Every value in the table below is a calculated one: VASP 6.6.1 was used with BEEF-vdW to obtain the distance to the site's neighbours and maximum atomic spin moment of 7 point defects in crystals that contain oxygen.

| crystal | crystal structure | defect | mean distance to neighbours (Å) | max. spin moment of an atom (μB) |
|---|---|---|---|---|
| Y2Si2O7 | C2/m | Sr-doped, cell of 33 atoms | 2.5655 | 0.2 |
| HfO2 | Pca2_1 | 6.25% Y | 2.2946 | 0.1 |
| LaGaO3 | R-3c | Pb-doped, cell of 40 atoms | 2.2763 | 0.3 |
| WO3 | P4/ncc | Lu-doped, cell of 32 atoms | 2.1477 | 0.9 |
| SiO2 | P3_221 | Cd-doped, cell of 54 atoms | 2.1056 | 0.3 |
| LiTaO3 | R3c | 12.5% Ga | 2.0083 | 0.5 |
| GaInO3 | P6_3/mmc | Ni-doped, cell of 40 atoms | 1.9535 | 0.7 |

The maximum atomic spin moment is largest for Lu-doped WO3 (0.9 μB) and smallest for HfO2 with 6.25% Y (0.1 μB). If you sort the table by distance to the site's neighbours, you will find that a larger distance to the site's neighbours generally means a smaller maximum atomic spin moment. Not every pair follows this pattern. Compare Lu-doped WO3 and LiTaO3 with 12.5% Ga: Lu-doped WO3 has the larger distance to the site's neighbours, 2.1477 Å to 2.0083 Å, and still its maximum atomic spin moment, 0.9 μB, is larger than the 0.5 μB of LiTaO3 with 12.5% Ga.